**Calculated mean nearest-neighbour distance, density of states near the Fermi level and Fermi velocity of crystals of three elements**

Calculations with r2SCAN in VASP 6.6.1 supplied the mean nearest-neighbour distance, density of states near the Fermi level and Fermi velocity shown below for 8 crystals of three elements.

| crystal | mean nearest-neighbour distance (Å) | DOS within 0.2 eV of the Fermi level (states/eV per atom) | mean Fermi velocity (×10⁵ m/s) |
|---|---|---|---|
| Al2TeC (P-4m2) | 2.186 | 0.158 | 3.708 |
| AlBC (P-6m2) | 1.956 | 0.161 | 10.780 |
| MgCu2Ge (Heusler) | 2.629 | 0.216 | 7.443 |
| InPbO2 (P4/mmm) | 2.541 | 0.276 | 5.294 |
| TaInS2 (P-6m2) | 2.564 | 0.343 | 5.156 |
| AgPtW2 (Pmm2) | 2.734 | 0.465 | 4.653 |
| TiZn2Ni (Heusler) | 2.576 | 0.481 | 2.979 |
| FeCoPt2 (Heusler) | 2.629 | 0.680 | 4.237 |

The mean nearest-neighbour distance ranges from 1.956 Å for AlBC to 2.734 Å for AgPtW2. Crystals with a higher density of states near the Fermi level tend to have a larger mean nearest-neighbour distance as well, although the relation is not strict. One exception is TaInS2: its density of states near the Fermi level of 0.343 states/eV per atom is higher than the 0.216 states/eV per atom of MgCu2Ge, but its mean nearest-neighbour distance, 2.564 Å, is smaller than that of MgCu2Ge, 2.629 Å.